Calculated maximum shift of a host atom and outward shift of the neighbours for 15 aluminium vacancies in crystals that contain phosphorus. Method: MACE-MPA-0. Code: MACE.

| crystal | crystal structure | defect | max. shift of a host atom (Å) | mean outward shift of neighbours (Å) |
|---|---|---|---|---|
| Al5GaP6 | Cm | Al vacancy (site 1 of 5), cell of 35 atoms | 0.1 | −0.09 |
| AlGa3AsP3 | P3m1 | Al vacancy, cell of 31 atoms | 0.1 | −0.09 |
| GaAlP2 | R3m | Al vacancy, cell of 27 atoms | 0.2 | −0.13 |
| Al2Ga6AsP7 | P3m1 | Al vacancy (next to 4 P), cell of 47 atoms | 0.2 | −0.11 |
| Al6GaAs2P5 | R3m | Al vacancy (site 3 of 6), cell of 41 atoms | 0.2 | −0.14 |
| AlIn3AsP3 | R3m | Al vacancy, cell of 31 atoms | 0.3 | −0.12 |
| AlIn2P3 | P3m1 | Al vacancy, cell of 23 atoms | 0.3 | −0.11 |
| Al2Ga2AsP3 | Pmm2 | Al vacancy, cell of 31 atoms | 0.3 | −0.17 |
| AlGa2AsP2 | P3m1 | Al vacancy, cell of 23 atoms | 0.3 | −0.30 |
| Al4Sb2AsP | R3m | Al vacancy (next to 1 As and 3 Sb), cell of 31 atoms | 0.3 | −0.30 |
| Al2Ga2Sb2AsP | Pm | Al vacancy (next to 1 As and 3 Sb), cell of 31 atoms | 0.5 | −0.38 |
| Al6Sb3As2P | Pm | Al vacancy (site 5 of 6), cell of 47 atoms | 0.5 | −0.34 |
| Al2AsPO8 | I-4 | Al vacancy, cell of 23 atoms | 0.8 | 0.04 |
| Al2GaP3 | Cm | Al vacancy (site 4 of 4), cell of 23 atoms | 0.9 | 0.30 |
| AlPO4 | I-4 | Al vacancy, −1% biaxial strain in the (001) plane, cell of 29 atoms | 1.0 | −0.16 |

Outward shift of the neighbours runs from −0.38 Å for the Al vacancy in Al2Ga2Sb2AsP up to 0.30 Å for the Al vacancy in Al2GaP3. Maximum shift of a host atom shows no clear dependence on outward shift of the neighbours in these rows. Average outward shift of the neighbours: −0.34 Å over the 3 crystals that contain antimony, −0.09 Å over all others.